Calculations with SevenNet-l3i5+D3(BJ) in SevenNet supply the maximum zone-centre phonon frequency without LO shift, elastic constant C12 and elastic constant C13 of the 7 crystals that contain scandium gathered in the following table.

```
crystal            max. phonon at Γ, no LO shift (cm⁻¹)  C12 (GPa)  C13 (GPa)
Sc2AlBiO6 (P-6m2)                                 838.8      191.0         90
ScAl5N6 (R3)                                      770.8      150.8        119
ScAlO3 (R3c)                                      702.9      174.8        112
YSc4N5 (R-3m)                                     675.9       97.9        104
ScInO3 (R-3)                                      609.0      145.2        113
YScF6 (P-3m1)                                     592.0       67.1         26
LuScI2O2 (P4mm)                                   527.2       31.5          9
```

With 838.8 cm⁻¹, Sc2AlBiO6 has the highest maximum zone-centre phonon frequency without LO shift in the table, and LuScI2O2 has the lowest, at 527.2 cm⁻¹. As a rule, the maximum zone-centre phonon frequency without LO shift tends to be higher where the elastic constant C12 is higher. Against this tendency, ScAlO3 has a higher elastic constant C12 than ScAl5N6 (174.8 GPa against 150.8 GPa) but a lower maximum zone-centre phonon frequency without LO shift (702.9 cm⁻¹ against 770.8 cm⁻¹). The 3 crystals that contain aluminium have a mean maximum zone-centre phonon frequency without LO shift of 770.8 cm⁻¹, the others one of 601.0 cm⁻¹.